For 8 crystals that contain sulfur, the transverse speed of sound and density were calculated with PBEsol using GPAW, and the results are given in the table.

```
crystal    structure  transverse speed of sound (km/s)  density (g/cm³)
In4SeC2S         I-4                               2.5            5.883
Ge2SnSe2S       P3m1                               2.4            5.606
HfSnSe2S2         C2                               1.2            4.948
CdZnS2           R3m                               2.3            4.596
Be3CdSe3S        R3m                               2.8            4.514
Sr2SeS        P4/mmm                               2.7            4.204
KYS2            R-3m                               3.1            3.200
NaLi5S3         Imm2                               3.8            1.695
```

Values of the density range from 1.695 g/cm³ for NaLi5S3 to 5.883 g/cm³ for In4SeC2S. Crystals with a higher density tend to have a lower transverse speed of sound. One deviation is seen for In4SeC2S compared with HfSnSe2S2: the density is higher for In4SeC2S (5.883 g/cm³) than for HfSnSe2S2 (4.948 g/cm³), whereas the transverse speed of sound of In4SeC2S (2.5 km/s) is higher than that of HfSnSe2S2 (1.2 km/s). Averaged over the 5 crystals that contain selenium, the density is 5.031 g/cm³. For the other crystals, the average is 3.164 g/cm³.